The following table gives the calculated volume per atom, bulk modulus and elastic constant C13 of 16 crystals that contain boron. The calculations were carried out with MACE-MPA-0 in MACE. The mean atomic mass is included for comparison. It is obtained from the formula rather than from the calculations.

```
crystal      structure  mean atomic mass (u)  volume per atom (Å³)  bulk modulus (GPa)  C13 (GPa)
AlB2N3           I-4m2                 15.10                   7.4              283.43      190.4
B2AsPO8            I-4                 21.29                  11.7               49.34       39.0
AlGaB2N4         P-42m                 21.79                   8.3              229.50      168.5
Al2B2AsPN2        P3m1                 26.19                  12.2              128.83       62.0
CaHfB4C4          P4/m                 30.99                   9.4              211.74       37.2
MnFeB2           I-4m2                 33.10                   7.7              251.35      140.9
Cr4BC             I422                 38.47                   8.9              342.16      205.2
Co10B4TeC         I422                 48.26                   9.3              237.76      179.9
W3MoB8            P3m1                 61.16                   9.3              332.81      211.8
GaCuBSe4           I-4                 65.71                  21.0               42.46       29.4
Ga2B2Sb3P          R3m                 69.67                  21.5               70.54       53.8
ZrHfB2          P4/mmm                 72.83                  14.6              156.81       54.4
Ga4BSb2As3         R3m                 75.80                  23.7               62.63       35.5
LaDyRu6B4       P6/mmm                 79.26                  13.6              182.12      113.7
HfMnB            P-62m                 81.41                  12.0              228.94      151.5
Mn2Pt3Ir3B2       P4mm                129.34                  14.0              219.50      130.6
```

Among the crystals listed, W3MoB8 has the highest elastic constant C13, at 211.8 GPa, whereas the lowest elastic constant C13, 29.4 GPa, belongs to GaCuBSe4. Crystals with a higher elastic constant C13 tend to have a higher bulk modulus as well.

The tendency does not hold for Al2B2AsPN2 and CaHfB4C4. Here Al2B2AsPN2 has the higher elastic constant C13 (62.0 GPa, against 37.2 GPa for CaHfB4C4), but its bulk modulus, 128.83 GPa, is lower than the 211.74 GPa found for CaHfB4C4. A mean elastic constant C13 of 45.5 GPa is obtained for the 3 crystals that contain arsenic, as compared with 128.3 GPa for the others.